Computed band gap and formation energy of crystals that contain gallium

The following table collects the calculated band gap and formation energy of 10 crystals that contain gallium. The calculations were carried out in Quantum ESPRESSO at the PBE level. Unlike the other columns, the mean atomic mass is obtained from the formula and not from calculation.

```
crystal,mean atomic mass (u),band gap (eV),formation energy (eV/atom)
GaNi2Bi (Pmn2_1),99.0,0.00,-0.101
YGa4N5 (R-3m),43.8,0.62,-0.238
AlGa2In3N6 (P3m1),49.6,0.30,-0.251
Ga2In4As3P3 (Cm),76.4,0.00,-0.257
Ga2In3As4P (R3m),81.5,0.00,-0.259
AlGaAsN (Pc),46.4,0.00,-0.311
AlGa3AsP3 (Amm2),50.5,1.24,-0.444
Zr6Ga2Pt (P-62m),98.0,0.00,-0.557
Al6Ga2P7N (Cm),33.3,0.60,-0.570
GaHO2 (Pa-3),25.7,2.39,-1.403
```

The band gap and the mean atomic mass tend to move in opposite directions across the table. Of AlGa3AsP3 and AlGaAsN, it is AlGa3AsP3 that has the larger band gap (1.24 eV, against 0.00 eV for AlGaAsN). Its mean atomic mass, however, is higher: 50.5 u against 46.4 u.